The distance to the site's neighbours, density of states near the Fermi level and change in volume per atom of point defects in crystals that contain platinum

The table below lists the calculated distance to the site's neighbours, density of states near the Fermi level and change in volume per atom of 7 point defects in crystals that contain platinum, obtained with r2SCAN+D3(BJ) in VASP 6.6.1.

<table>
<tr><th>crystal</th><th>crystal structure</th><th>defect</th><th>mean distance to neighbours (Å)</th><th>DOS within 0.4 eV of the Fermi level (states/eV per atom)</th><th>change in volume (%)</th></tr>
<tr><td>PtPBr</td><td>P3m1</td><td>O-doped, cell of 27 atoms</td><td>2.17</td><td>0.158</td><td>−2.8</td></tr>
<tr><td>PtSe2</td><td>CdI2 type</td><td>Si-doped, cell of 27 atoms</td><td>2.45</td><td>0.181</td><td>−4.8</td></tr>
<tr><td>Pt3Se4S2</td><td>P3m1</td><td>Cl-doped, cell of 36 atoms</td><td>2.59</td><td>0.199</td><td>0.6</td></tr>
<tr><td>PtTeS</td><td>P-3m1</td><td>Cl-doped, cell of 24 atoms</td><td>2.64</td><td>0.309</td><td>2.1</td></tr>
<tr><td>TiPtS4</td><td>P-3m1</td><td>Cl-doped, cell of 24 atoms</td><td>2.55</td><td>0.314</td><td>0.8</td></tr>
<tr><td>Pt4Te3Se5</td><td>P3m1</td><td>20% Bi</td><td>2.73</td><td>0.315</td><td>1.6</td></tr>
<tr><td>PtTeSe</td><td>P-3m1</td><td>25% Bi</td><td>2.72</td><td>0.324</td><td>0.0</td></tr>
</table>

The density of states near the Fermi level spans from 0.158 states/eV per atom for O-doped PtPBr up to 0.324 states/eV per atom for PtTeSe with 25% Bi. There is a general trend for the density of states near the Fermi level to be higher where the distance to the site's neighbours is larger. Not every crystal follows this pattern. Compare Cl-doped Pt3Se4S2 and Cl-doped TiPtS4, whose distance to the site's neighbours values are 2.59 Å and 2.55 Å, respectively. Although the distance to the site's neighbours of Cl-doped Pt3Se4S2 is larger, its density of states near the Fermi level (0.199 states/eV per atom) is lower than that of Cl-doped TiPtS4 (0.314 states/eV per atom).